## Calculated maximum gap near the Fermi level and maximum shift of a host atom for nitrogen vacancies in crystals that contain nitrogen

For 9 nitrogen vacancies in crystals that contain nitrogen, the maximum gap near the Fermi level and maximum shift of a host atom were computed at the PBE level in VASP and are listed here.

```
crystal     crystal structure                                                                                defect  max. gap near the Fermi level (eV)  max. shift of a host atom (Å)
Al2GaIn3N6               P3m1                                   N vacancy (next to 1 Al and 3 In), cell of 35 atoms                                0.61                           0.57
Sc2InN3                I4/mmm                                   N vacancy (next to 1 In and 5 Sc), cell of 29 atoms                                0.39                           0.32
AlGa4InN6                P3m1                                             N vacancy (site 5 of 6), cell of 35 atoms                                0.78                           0.17
Al3Ga2InN6                 Cm                                             N vacancy (site 3 of 6), cell of 23 atoms                                1.65                           0.16
ScAl3N4                  Pmm2                                   N vacancy (next to 3 Al and 1 Sc), cell of 31 atoms                                1.45                           0.10
YAlIn2N4                 P3m1  N vacancy (next to 1 Al), +1.5% biaxial strain in the (0001) plane, cell of 31 atoms                                0.72                           0.10
YN                zinc blende                                                           N vacancy, cell of 31 atoms                                1.11                           0.09
GdInN2                   R-3m                                                           N vacancy, cell of 27 atoms                                0.77                           0.07
ScN                 rock salt                                                           N vacancy, cell of 31 atoms                                0.26                           0.07
```

We split the table into the 3 crystals that contain gallium and the rest. Their mean maximum shifts of a host atom were 0.30 Å and 0.12 Å. Across the table, the maximum shift of a host atom gave no clear indication of the maximum gap near the Fermi level.